Each row gives one of 13 point defects in crystals that contain arsenic. The columns hold the change in volume per atom, substitution energy and distance to the site's neighbours, as calculated with PET-OMat-S in UPET 0.3.1.

| crystal | crystal structure | defect | change in volume (%) | substitution energy (eV) | mean distance to neighbours (Å) |
|---|---|---|---|---|---|
| Li2Mg2BiAs | P-4m2 | In-doped, cell of 24 atoms | 1.91 | 1.13 | 3.14 |
| Ga5As4P | Cm | Hg-doped, cell of 30 atoms | 1.31 | 1.35 | 2.62 |
| NiAs2 | Pnnm | Cu-doped, cell of 24 atoms | 1.20 | 1.13 | 2.46 |
| ZrPd7As2 | I4/mmm | Au-doped, cell of 30 atoms | 0.76 | 0.66 | 2.87 |
| Ga3AlAs4 | P-4m2 | Ge-doped, +1% biaxial strain in the (001) plane, cell of 32 atoms | 0.25 | 0.96 | 2.51 |
| Al2In3As4P | R3m | Zn-doped, cell of 30 atoms | −0.12 | 0.79 | 2.52 |
| Ga3BAs4 | P-43m | S-doped, cell of 32 atoms | −0.16 | 0.02 | 2.06 |
| Al6AsP5 | Cm | S-doped, cell of 36 atoms | −0.35 | −0.33 | 2.46 |
| Al3InSb3As | R3m | Hg-doped, cell of 32 atoms | −0.49 | 0.58 | 2.78 |
| SrCd2AsP | P4mm | Au-doped, cell of 30 atoms | −0.53 | 0.19 | 3.12 |
| AlInSbAs | R3m | P-doped, cell of 28 atoms | −0.86 | 0.06 | 2.54 |
| GaIn2Sb2As | P3m1 | Al-doped, cell of 24 atoms | −1.85 | −0.12 | 2.61 |
| PtAs2 | Pa-3 | Co-doped, cell of 24 atoms | −2.01 | 0.92 | 2.41 |

A larger change in volume per atom usually goes with a higher substitution energy here. This is a tendency, not a strict rule. S-doped Ga3BAs4 has a larger change in volume per atom than Co-doped PtAs2, at −0.16 % against −2.01 %. Yet its substitution energy is lower, at 0.02 eV against 0.92 eV.

Split the table into the 3 crystals that contain antimony and the rest. The mean substitution energy is 0.17 eV for the first group and 0.68 eV for the second. The substitution energy ranges from −0.33 eV for S-doped Al6AsP5 to 1.35 eV for Hg-doped Ga5As4P.

Only neutral defects are considered. Their energies assume exchange of atoms with the pure elements.